# Defect formation energy and density of states near the Fermi level of magnesium vacancies

For 10 magnesium vacancies I have put together the defect formation energy and density of states near the Fermi level below. None of these numbers are measured. They come from r2SCAN calculations run in VASP.

```
crystal     crystal structure                                                defect  defect formation energy (eV)  DOS within 0.4 eV of the Fermi level (states/eV per atom)
Mg2BiO4                spinel                          Mg vacancy, cell of 27 atoms                           7.2                                                      0.170
MgHf                     R-3m                          Mg vacancy, cell of 31 atoms                           2.1                                                      0.782
MgSc                CsCl type                          Mg vacancy, cell of 31 atoms                           1.9                                                      1.071
MgZn2As2P4              P-42m                          Mg vacancy, cell of 35 atoms                           1.7                                                      0.268
LaMgGa                  P-62m                          Mg vacancy, cell of 26 atoms                           1.5                                                      0.489
Mg2Sc                P6_3/mmc                          Mg vacancy, cell of 23 atoms                           1.3                                                      1.000
LiMg2Pt               Heusler                          Mg vacancy, cell of 31 atoms                           1.3                                                      0.332
LiMg14Sn                 Amm2            Mg vacancy (site 6 of 7), cell of 31 atoms                           0.7                                                      0.362
YMgAg                   P-62m            Mg vacancy (9-fold site), cell of 26 atoms                           0.6                                                      0.840
Mg2Sn                   P-62m  Mg vacancy (next to 6 Mg and 6 Sn), cell of 35 atoms                           0.3                                                      0.409
```

The defect formation energy ranges from 0.3 eV for the Mg vacancy in Mg2Sn up to 7.2 eV for the Mg vacancy in Mg2BiO4. Knowing the defect formation energy of a crystal here tells you little about its density of states near the Fermi level. The defects are neutral, and their energies refer to atoms exchanged with the pure elements.